# Films that contain selenium: calculated electron affinity and band gap

Calculated values of the electron affinity and band gap for 7 films that contain selenium are summarized below. The calculations used r2SCAN+rVV10 as implemented in VASP 6.6.1. The geometries were taken from a preceding relaxation with r2SCAN.

```
crystal	crystal structure	film	electron affinity (eV)	band gap (eV)
Mg2SeS(110)	P4/mmm	8.0 Å	2.832	2.930
Sn4PbSe5(100)	I4/mmm	4.2 Å	3.539	1.383
PbSe(110)	rock salt	13.2 Å	3.635	1.178
CdSe(110)	zinc blende	8.6 Å	4.266	1.742
HgSe(10-10)	P3_121	9.8 Å	4.597	1.490
Bi2SeO2(101)	I4/mmm	11.1 Å	3.049	1.766
Ca3SeS2(11-20)	P-6m2	8.0 Å	2.203	2.649
```

Crystals with a larger electron affinity tend to have a smaller band gap, although the trend is not strict. CdSe(110) runs against this trend. Its electron affinity is larger than that of Sn4PbSe5(100) (4.266 eV against 3.539 eV), yet its band gap is larger (1.742 eV against 1.383 eV). A further exception is found for HgSe(10-10) and PbSe(110): HgSe(10-10) has the larger electron affinity (4.597 eV against 3.635 eV), yet its band gap of 1.490 eV is larger than the value of 1.178 eV for PbSe(110). Of all entries, HgSe(10-10) shows the largest electron affinity and Ca3SeS2(11-20) the smallest, at 4.597 eV and 2.203 eV respectively.